### Calculated minimum optical phonon frequency, longitudinal speed of sound, elastic constant C11 and transverse speed of sound for crystals of three elements

Take 8 crystals of three elements. Their minimum optical phonon frequency, longitudinal speed of sound, elastic constant C11 and transverse speed of sound were worked out with PET-MAD-S 1.6 in UPET 0.3.1, and that is what the table shows.

\begin{tabular}{lrrrrr}
\hline
crystal & structure & min. optical phonon at Γ (cm⁻¹) & longitudinal speed of sound (km/s) & C11 (GPa) & transverse speed of sound (km/s) \\
\hline
ScTiN2 & R-3m & 228.90 & 9.729 & 451.4 & 5.93 \\
ScIrAs & P-62m & 46.43 & 4.792 & 253.4 & 2.49 \\
VZn6Mo & P4/mmm & 127.30 & 5.380 & 203.6 & 3.07 \\
In6AsP5 & P3m1 & 31.57 & 4.570 & 108.0 & 2.43 \\
Zn4TeS3 & P3m1 & 44.31 & 4.802 & 107.7 & 2.58 \\
HgPbSe2 & P4/mmm & 29.38 & 3.102 & 84.2 & 1.65 \\
LaZnHg2 & Heusler & 76.45 & 2.632 & 81.0 & 0.66 \\
CaWS4 & I4\_1/a & 66.09 & 4.047 & 74.2 & 2.04 \\
\hline
\end{tabular}

There is a tendency here: where the elastic constant C11 is higher, the longitudinal speed of sound is usually higher too. Compare ScIrAs with VZn6Mo. The elastic constant C11 is higher for ScIrAs (253.4 GPa against 203.6 GPa), but the longitudinal speed of sound of ScIrAs is lower (4.792 km/s against 5.380 km/s). If you run down the column, ScTiN2 has the highest elastic constant C11 at 451.4 GPa, and CaWS4 has the lowest at 74.2 GPa.